Computed mean nearest-neighbour distance and density across crystals that contain aluminium

Each row below is one of 6 crystals that contain aluminium, with its mean nearest-neighbour distance and density as calculated by SevenNet 0.13.0 using SevenNet-0.

| crystal | structure | mean nearest-neighbour distance (Å) | density (g/cm³) |
|---|---|---|---|
| AlGaFe2F10 | C2/m | 1.87 | 3.688 |
| YAl4N5 | I4/m | 1.97 | 4.455 |
| Al2Co2NiCu | P-4m2 | 2.36 | 5.700 |
| LaAlO3 | Imma | 2.03 | 6.374 |
| Al5CoNi2CuIr | Pm | 2.49 | 7.414 |
| AlFe2Mo | Heusler | 2.53 | 7.779 |

As a rule of thumb for this set, the larger the mean nearest-neighbour distance, the higher the density, with some exceptions. The trend does not hold for Al2Co2NiCu and LaAlO3. Al2Co2NiCu has a larger mean nearest-neighbour distance than LaAlO3 (2.36 Å and 2.03 Å). Its density of 5.700 g/cm³ is still lower than the 6.374 g/cm³ of LaAlO3. Whether every crystal here can be made is beyond what these calculations show. Some exist only as computed structures.